## Crystals that contain zinc: elastic constant C12, Grüneisen parameter and elastic constant C33

What we had here were 11 crystals that contain zinc, and for each of them we calculated the elastic constant C12, Grüneisen parameter and elastic constant C33 with PET-OMAD-S, using UPET.

| crystal | structure | C12 (GPa) | Grüneisen parameter at 300 K | C33 (GPa) |
|---|---|---|---|---|
| ZnGeN2 | R-3m | 124.61 | 2.039 | 433.7 |
| MgZnO2 | R3m | 101.95 | 0.677 | 213.1 |
| ZnS | P6_3mc | 58.50 | 0.794 | 143.4 |
| LaZn5 | P6/mmm | 55.44 | 2.212 | 137.3 |
| Zn2SeS | P3m1 | 53.22 | 0.786 | 132.7 |
| ZnBeTeSe | R3m | 36.64 | 0.868 | 120.0 |
| ZnHgSe2 | R3m | 39.00 | 0.446 | 99.7 |
| ZnGeAs2 | I-42d | 50.79 | 0.838 | 97.5 |
| Cu2ZnSnS4 | I-42m | 66.46 | 0.872 | 97.4 |
| ZnCu2GeTe4 | I-42m | 44.74 | 0.955 | 71.7 |
| ZnIn2Te4 | I-4 | 25.58 | 0.554 | 39.0 |

When we lined up elastic constant C12 against elastic constant C33, the crystals with a higher elastic constant C12 mostly had a higher elastic constant C33 too, though not in every case. Take Cu2ZnSnS4 and Zn2SeS. Cu2ZnSnS4 had a higher elastic constant C12 (66.46 GPa vs. 53.22 GPa) but a lower elastic constant C33 (97.4 GPa vs. 132.7 GPa), which went against the trend. We saw the same thing again with ZnGeAs2 and ZnBeTeSe. Of the two, ZnGeAs2 had the higher elastic constant C12 (50.79 GPa versus 36.64 GPa), and still it had the lower elastic constant C33, 97.5 GPa versus 120.0 GPa.